Density of states at the Fermi level and density in a set of crystals that contain silicon

The table covers 13 crystals that contain silicon. Its columns give the density of states at the Fermi level and density, computed with PBE in CP2K.

```
crystal      structure  DOS at the Fermi level (states/eV per atom)  density (g/cm³)
FeCuSi4           R-3m                                         0.32             4.64
PdPtSiGe        Pmn2_1                                         0.30            10.35
NiPtSiGe        Pmn2_1                                         0.34             9.98
Si9Pb              R3m                                         0.11             3.44
CoPtSiGe        Pmn2_1                                         0.20            10.20
NiPdSi2         Pmn2_1                                         0.33             6.66
Si2GeC          P6_3mc                                         0.18             3.75
Ta3Pt3SiGe2        P-6                                         0.55            14.96
Ta2Si           I4/mcm                                         0.53            13.34
CoSi2         fluorite                                         0.35             4.97
Si2Pb             C2/m                                         0.05             5.54
CaSi2             R-3m                                         0.16             2.43
Ta3Ni3SiGe2        P-6                                         0.94            11.60
```

Ta3Ni3SiGe2 has the highest density of states at the Fermi level in the table, at 0.94 states/eV per atom. Si2Pb has the lowest density of states at the Fermi level, at 0.05 states/eV per atom. On the whole, a crystal with a higher density also has a higher density of states at the Fermi level. This is a tendency, not a law.

Compare PdPtSiGe and CoSi2. PdPtSiGe has the higher density, 10.35 g/cm³ against 4.97 g/cm³. But its density of states at the Fermi level, 0.30 states/eV per atom, is lower than the 0.35 states/eV per atom of CoSi2. Split the table in two. The 3 crystals that contain tantalum have a mean density of states at the Fermi level of 0.67 states/eV per atom. The others have a mean of 0.23 states/eV per atom.